Calculations with PET-OMat-S in UPET were carried out for 18 crystals of four elements, and the resulting Debye temperature, mean nearest-neighbour distance, Young's modulus and elastic constant C13 are collected in the table.

```
crystal     structure  elastic Debye temperature (K)  mean nearest-neighbour distance (Å)  Young's modulus (GPa)  C13 (GPa)
TaNbCrN3         P3m1                         496.85                               2.1296                    277      218.3
Zr2Hf2VN5        R-3m                         551.78                               2.2268                    342      164.0
TiRuWC         P6_3mc                         436.92                               2.2662                    276      163.0
NbAlCoNi         P4mm                         468.83                               2.5141                    216      143.8
Ti2MoCN2         I4mm                         729.65                               2.0947                    368      136.4
Zr2TiTaN4      P4/mmm                         572.36                               2.2378                    332      130.2
VSi2BiO8        I-4m2                         552.68                               1.7375                    195      111.2
ScAlIn2N4         R3m                         589.67                               2.2316                    264       83.7
LaYCo6Sn4      P6/mmm                         366.13                               2.6623                    172       75.6
MgSnPbS3         P3m1                         270.11                               2.8008                     74       45.0
Li2FeCoAs2      P-4m2                         355.19                               2.4568                     92       38.6
Zn2SnTe2Se      P-3m1                         200.32                               2.8759                     53       36.2
KTaSO2           P4mm                         346.36                               2.2100                     97       35.8
Si3Ge3SnC         R3m                         389.30                               2.1900                    115       35.6
AlGaInP3       P6_3mc                         382.77                               2.4130                    100       34.3
AlIn2Sb2N        P3m1                         183.77                               2.4040                     39       32.4
MgCdC2S6          R-3                         302.44                               1.9056                     47       32.0
Ba2HfSe2S2     I4/mmm                         239.15                               2.7724                     69       25.1
```

Of all entries, TaNbCrN3 has the highest elastic constant C13, at 218.3 GPa, while Ba2HfSe2S2 has the lowest elastic constant C13, at 25.1 GPa. On the whole, elastic constant C13 increases along with Young's modulus: where the Young's modulus is higher, the elastic constant C13 is usually higher too.

An exception is found for Si3Ge3SnC and MgSnPbS3: Si3Ge3SnC has the higher Young's modulus of the two (115 GPa against 74 GPa), yet its elastic constant C13 is lower (35.6 GPa against 45.0 GPa). The 3 crystals that contain titanium have a mean elastic constant C13 of 143.2 GPa. For the remaining crystals it is 74.1 GPa.